Computed lattice parameter a and longitudinal speed of sound for a set of crystals of space group Pm-3m that contain boron

The table below lists the lattice parameter a and longitudinal speed of sound of 9 crystals of space group Pm-3m that contain boron, all calculated with MACE-MPA-0 in MACE.

| crystal | a (Å) | longitudinal speed of sound (km/s) |
|---|---|---|
| PrB6 | 4.17 | 8.20 |
| YB6 | 4.11 | 8.01 |
| BaB6 | 4.25 | 8.69 |
| CeB6 | 4.12 | 7.81 |
| Sc3SnB | 4.64 | 5.90 |
| Sc3InB | 4.65 | 5.64 |
| CaB6 | 4.13 | 9.51 |
| Sc3PbB | 4.69 | 4.95 |
| Mg3InB | 4.60 | 4.95 |

If we separate out the 3 crystals that contain scandium, their longitudinal speed of sound averages 5.50 km/s, against 7.86 km/s for the others. As a rule, though not without exceptions, the crystals whose lattice parameter a is larger have a lower longitudinal speed of sound. Not every pair follows this pattern. Compare BaB6 and CeB6: BaB6 has the larger lattice parameter a, 4.25 Å to 4.12 Å, and still its longitudinal speed of sound, 8.69 km/s, is higher than the 7.81 km/s of CeB6.